**Calculated mean nearest-neighbour distance and density for crystals of three elements**

The values in the table were obtained from PET-OMat-S calculations in UPET 0.3.1 and cover the mean nearest-neighbour distance and density of 8 crystals of three elements.

```
crystal               mean nearest-neighbour distance (Å)  density (g/cm³)
TaNbMo2 (C2/m)                                     2.7741            11.43
MnPd2Ge (Heusler)                                  2.6962             9.37
ThGa4Co (Cmcm)                                     2.5791             8.72
HfTiB2 (Pmn2_1)                                    2.1268             8.68
NbVNi4 (Pmmn)                                      2.5322             8.52
Hf4SeS7 (R3m)                                      2.5647             5.97
In4As3P (I2_12_12_1)                               2.6362             5.15
Li8SnO6 (R-3)                                      1.9383             3.32
```

On the whole, the mean nearest-neighbour distance was larger where the density was higher, although the tendency was not strict. The tendency did not hold for HfTiB2 and In4As3P. Although the density of HfTiB2 was higher (8.68 g/cm³, compared with 5.15 g/cm³), its mean nearest-neighbour distance came out smaller (2.1268 Å, compared with 2.6362 Å). TaNbMo2 gave the largest mean nearest-neighbour distance of all the crystals listed (2.7741 Å), and Li8SnO6 gave the smallest mean nearest-neighbour distance (1.9383 Å).